The table lists 8 crystals that contain oxygen with their minimum optical phonon frequency and band gap. We calculated these values with PBEsol, using the unnamed plane-wave code.

```
crystal            min. optical phonon at Γ (cm⁻¹)  band gap (eV)
Mg4ZnO5 (C2/m)                              144.27            3.4
ThO2 (I4_1/amd)                              97.50            3.0
MgH2SeO5 (C2/c)                              63.62            3.7
LaSO (Cmce)                                  59.46            1.3
Ge2SnO6 (C2/c)                               57.15            2.2
Y2ScAu3O6 (C2/m)                            -54.15            2.3
BaCaTi2O6 (I-42m)                          -114.26            2.0
Ca2TaBiO6 (Pmm2)                           -138.55            1.6
```

Crystals with a larger band gap tend to have a higher minimum optical phonon frequency. The trend is not strict. Y2ScAu3O6 and LaSO run against this trend. Y2ScAu3O6 has the larger band gap (2.3 eV against 1.3 eV). Yet its minimum optical phonon frequency is lower (-54.15 cm⁻¹ against 59.46 cm⁻¹). The minimum optical phonon frequency spans from -138.55 cm⁻¹ for Ca2TaBiO6 to 144.27 cm⁻¹ for Mg4ZnO5.

A negative phonon frequency in this table corresponds to an imaginary mode. This result implies that the crystal is not stable in the given structure. Some of these crystals exist only on paper. The calculations do not show which of them can be made.